### Transverse speed of sound, maximum zone-centre phonon frequency without LO shift and shear modulus of crystals of two elements: calculated values

The transverse speed of sound, maximum zone-centre phonon frequency without LO shift and shear modulus of 9 crystals of two elements are given below. These values come from calculations with r2SCAN in VASP.

\begin{tabular}{lrrr}
\hline
crystal & transverse speed of sound (km/s) & max. phonon at Γ, no LO shift (cm⁻¹) & shear modulus (GPa) \\
\hline
GeC (P3m1) & 5.24 & 784 & 161.74 \\
ThP (CsCl type) & 2.02 & 186 & 39.51 \\
Ga2Ru (Fddd) & 3.25 & 294 & 100.67 \\
SiO2 (P3\_221) & 4.11 & 1166 & 44.36 \\
AlNi3 (Cu3Au type) & 3.60 & 347 & 99.81 \\
TaRh (P4/mmm) & 2.41 & 199 & 87.33 \\
CaSi2 (P4\_132) & 3.15 & 455 & 24.64 \\
SnO2 (Pbcn) & 3.63 & 744 & 91.97 \\
FeSe2 (Pnnm) & 3.76 & 318 & 101.88 \\
\hline
\end{tabular}

A tendency appears when we sort by the transverse speed of sound. As the transverse speed of sound becomes higher, the maximum zone-centre phonon frequency without LO shift mostly becomes higher. An exception to the trend: FeSe2 has a higher transverse speed of sound than CaSi2 (3.76 km/s against 3.15 km/s), but a lower maximum zone-centre phonon frequency without LO shift (318 cm⁻¹ against 455 cm⁻¹). Of all the crystals, GeC has the highest transverse speed of sound, with 5.24 km/s. At the other end stands ThP, with 2.02 km/s.